The table lists the density and minimum direct gap of 14 crystals that contain sulfur, calculated with PBEsol in GPAW. Unlike the other columns, the mean atomic mass follows from the formula rather than from the calculations.

| crystal | density (g/cm³) | mean atomic mass (u) | minimum direct gap (eV) |
|---|---|---|---|
| Al2S3 (I4_1md) | 2.12 | 30.0 | 2.98 |
| K2VAgS4 (Fddd) | 3.03 | 45.7 | 1.35 |
| Li2ZnSnS4 (I-4) | 3.21 | 40.8 | 2.15 |
| Mg2ZnCdSeS3 (Cm) | 3.63 | 50.2 | 1.98 |
| Zn2BeS3 (P3m1) | 3.72 | 39.3 | 2.74 |
| NaSbS2 (C2/c) | 3.78 | 52.2 | 0.51 |
| Na2ZnSnSe3S (Cm) | 4.18 | 62.4 | 0.59 |
| Al2HgS4 (spinel) | 4.67 | 54.7 | 1.40 |
| Hf2Sn2SeS7 (Cm) | 5.37 | 74.8 | 0.20 |
| Zn3CdSO3 (Pm) | 5.47 | 48.6 | 0.20 |
| Cd3HgS4 (Cm) | 5.56 | 83.3 | 0.63 |
| GaInTeS (Pmn2_1) | 5.74 | 86.1 | 0.99 |
| Cu6HS2Cl (C2) | 5.78 | 48.2 | 0.82 |
| KPt2S3 (R-3m) | 6.39 | 87.6 | 1.20 |

A higher density usually goes with a higher mean atomic mass in this set. Compare Cu6HS2Cl and Na2ZnSnSe3S. The density of Cu6HS2Cl is higher, 5.78 g/cm³ against 4.18 g/cm³, yet its mean atomic mass of 48.2 u is lower than the 62.4 u of Na2ZnSnSe3S. Density is mean atomic mass divided by volume per atom. For Na2ZnSnSe3S the volume per atom is 24.8 Å³, against 13.9 Å³ for Cu6HS2Cl, and this is enough to make Na2ZnSnSe3S the less dense crystal although its atoms are heavier. KPt2S3 has the highest density in the table, at 6.39 g/cm³, and Al2S3 the lowest, at 2.12 g/cm³.